The lattice parameter a and elastic constant C12 shown for these 7 crystals with the zinc-blende structure are calculated values, obtained with MACE-MPA-0 in MACE 0.3.16.

| crystal | a (Å) | C12 (GPa) |
|---|---|---|
| GaGe | 5.79 | 38 |
| SnC | 5.05 | 118 |
| AlSb | 6.21 | 42 |
| TaGe | 5.79 | 74 |
| AlAs | 5.72 | 71 |
| MgTe | 6.49 | 31 |
| HfC | 5.04 | 124 |

HfC has the smallest lattice parameter a in the set, 5.04 Å, while that of MgTe is the largest, at 6.49 Å. A larger lattice parameter a generally goes with a lower elastic constant C12 here, although individual crystals may not follow it. One pair that goes against it is AlSb and GaGe. Although AlSb has the larger lattice parameter a, 6.21 Å compared with 5.79 Å, its elastic constant C12 of 42 GPa is higher than the 38 GPa of GaGe.